## Crystals that contain tungsten, densities

For 13 crystals that contain tungsten I calculated the densities with SevenNet-0, running the calculations in SevenNet. The table lists the results. Note on the mean atomic mass: it is derived from the formula, not from the calculations.

| crystal | mean atomic mass (u) | density (g/cm³) |
|---|---|---|
| TaW (P4/mmm) | 182.4 | 17.65 |
| AgW3 (Fm-3m) | 164.8 | 16.60 |
| WSb2 (Fdd2) | 142.5 | 10.40 |
| NbW (CsCl type) | 138.4 | 13.47 |
| W2Mo3 (C2/m) | 131.1 | 13.54 |
| W2C (Pbcn) | 126.6 | 16.61 |
| TaFe8W3 (P3m1) | 98.3 | 13.21 |
| CoWB (Pnma) | 84.5 | 13.58 |
| WP2 (Cmc2_1) | 81.9 | 9.08 |
| WSnSeS3 (Ima2) | 79.6 | 5.61 |
| IrWO4 (I4_1md) | 73.3 | 10.46 |
| WO3 (P2_1/c) | 58.0 | 6.66 |
| TiWSi4 (Amm2) | 57.3 | 6.74 |

In this table TaW reaches the highest density, 17.65 g/cm³, while WSnSeS3 has the lowest density, 5.61 g/cm³. On the whole, a higher density goes with a higher mean atomic mass in this table. Compare CoWB with WSb2. With 13.58 g/cm³ against 10.40 g/cm³, CoWB has a higher density, yet its mean atomic mass of 84.5 u is lower than the 142.5 u of WSb2. Although its atoms are heavier, WSb2 is less dense than CoWB. Its volume per atom is 22.7 Å³, compared with 10.3 Å³ for CoWB. Density is the mean atomic mass over the volume per atom, so the larger volume accounts for the difference. WSb2 and IrWO4 show how far apart the mean atomic mass can be at nearly equal density: 10.40 g/cm³ and 10.46 g/cm³ for the density, 142.5 u and 73.3 u for the mean atomic mass.